**Computed data for crystals of space group P6_3/mmc: density of states near the Fermi level and formation energy**

All values in the table were calculated with AM05 in VASP 6.6.1 and give the density of states near the Fermi level and formation energy of 10 crystals of space group P6_3/mmc.

\begin{tabular}{lrr}
\hline
crystal & DOS within 0.2 eV of the Fermi level (states/eV per atom) & formation energy (eV/atom) \\
\hline
Ti2In & 1.3 & -0.1615 \\
Ti2Al & 1.1 & -0.3158 \\
Co2Si & 0.9 & -0.5069 \\
Ti2Sn & 0.6 & -0.4018 \\
Nb2SbC & 0.6 & -0.4633 \\
Pd2Si & 0.5 & -0.6057 \\
Pt2Si & 0.4 & -0.5061 \\
Ti2GeC & 0.4 & -0.8876 \\
Nb2AsC & 0.4 & -0.6915 \\
Nb2PC & 0.3 & -0.8320 \\
\hline
\end{tabular}

Where the formation energy is higher, the density of states near the Fermi level is mostly higher as well. Compared with Pd2Si, Pt2Si has the higher formation energy (−0.5061 eV/atom against −0.6057 eV/atom), yet its density of states near the Fermi level is lower, at 0.4 states/eV per atom against 0.5 states/eV per atom.

Among these crystals, Ti2In has the highest formation energy, at −0.1615 eV/atom, and Ti2GeC the lowest formation energy, at −0.8876 eV/atom. Averaged over the 4 crystals that contain carbon, the formation energy is −0.7186 eV/atom. The remaining crystals average −0.4163 eV/atom. A pair with similar formation energy but clearly different density of states near the Fermi level is Co2Si (−0.5069 eV/atom, 0.9 states/eV per atom) and Pt2Si (−0.5061 eV/atom, 0.4 states/eV per atom).